Table of density of states near the Fermi level, surface energy and work function for films with (100) faces

In the table, 19 films with (100) faces are given with their density of states near the Fermi level, surface energy and work function, which were obtained from PBE calculations in VASP.

<table>
<tr><th>crystal</th><th>crystal structure</th><th>film</th><th>DOS within 0.2 eV of the Fermi level (states/eV per atom)</th><th>surface energy (J/m²)</th><th>work function (eV)</th></tr>
<tr><td>BaSrCuO3(100)</td><td>Pmmn</td><td>7.4 Å</td><td>0.2</td><td>0.967</td><td>2.237</td></tr>
<tr><td>Hf3TiNb2N6(100)</td><td>C2/m</td><td>20.0 Å</td><td>0.4</td><td>1.294</td><td>2.572</td></tr>
<tr><td>CaMg(100)</td><td>Cmmm</td><td>7.8 Å</td><td>1.0</td><td>0.612</td><td>2.994</td></tr>
<tr><td>NbV(100)</td><td>Cmmm</td><td>8.0 Å</td><td>1.3</td><td>2.257</td><td>3.595</td></tr>
<tr><td>TaNbN(100)</td><td>P4/nmm</td><td>4.7 Å</td><td>0.8</td><td>2.403</td><td>3.776</td></tr>
<tr><td>HgPtPb4(100)</td><td>I422</td><td>15.1 Å</td><td>0.5</td><td>0.308</td><td>3.778</td></tr>
<tr><td>LaRh2As2(100)</td><td>P4/nmm</td><td>8.7 Å</td><td>0.5</td><td>0.917</td><td>3.935</td></tr>
<tr><td>TaW(100)</td><td>Cmmm</td><td>6.5 Å</td><td>1.5</td><td>3.542</td><td>4.023</td></tr>
<tr><td>Nb2W2Mo(100)</td><td>C2/m</td><td>13.2 Å</td><td>0.7</td><td>3.297</td><td>4.199</td></tr>
<tr><td>W5Mo2(100)</td><td>Fmmm</td><td>7.9 Å</td><td>1.0</td><td>3.772</td><td>4.207</td></tr>
<tr><td>TiNiSi(100)</td><td>P4/nmm</td><td>7.2 Å</td><td>1.1</td><td>2.389</td><td>4.254</td></tr>
<tr><td>AuSn2(100)</td><td>Pbca</td><td>3.5 Å</td><td>0.5</td><td>0.438</td><td>4.369</td></tr>
<tr><td>Ag3Sn(100)</td><td>Pmmn</td><td>9.8 Å</td><td>0.3</td><td>0.553</td><td>4.374</td></tr>
<tr><td>Mo2AsP(100)</td><td>Pmn2_1</td><td>6.6 Å</td><td>0.8</td><td>1.724</td><td>4.396</td></tr>
<tr><td>NiRuGe2(100)</td><td>P2_1</td><td>4.8 Å</td><td>0.4</td><td>1.318</td><td>4.469</td></tr>
<tr><td>Al5Co2Rh3(100)</td><td>C2/m</td><td>12.0 Å</td><td>0.5</td><td>2.207</td><td>4.528</td></tr>
<tr><td>La2NiS4(100)</td><td>I4/mmm</td><td>9.4 Å</td><td>0.5</td><td>0.405</td><td>5.127</td></tr>
<tr><td>PdIr4(100)</td><td>C2/m</td><td>7.9 Å</td><td>1.3</td><td>2.464</td><td>5.354</td></tr>
<tr><td>Cu3Se2(100)</td><td>P-42_1m</td><td>9.6 Å</td><td>0.7</td><td>0.881</td><td>5.480</td></tr>
</table>

In this table, density of states near the Fermi level and work function do not appear to be related in any clear way.